### Results for crystals of space group Fm-3m: density and Poisson's ratio

Using VASP, HSE06 calculations were carried out for 11 crystals of space group Fm-3m. The table holds their calculated density and Poisson's ratio.

```
crystal,density (g/cm³),Poisson's ratio
K2PtCl6,3.305,0.269
Rb2PtCl6,3.696,0.262
Cs2PtCl6,3.880,0.266
Ca2NbAlO6,4.382,0.254
Sr2YFeO6,5.342,0.295
Sr2NbAlO6,5.533,0.241
Sr2TiSnO6,5.772,0.250
Ba2ZrTiO6,6.227,0.242
Sr2LuFeO6,6.562,0.278
Ba2TiPbO6,7.441,0.255
NbAlPb2O6,8.731,0.279
```

Across the table, the Poisson's ratio ranged from 0.241 for Sr2NbAlO6 to 0.295 for Sr2YFeO6. In this set, the density did not follow the Poisson's ratio in any clear way.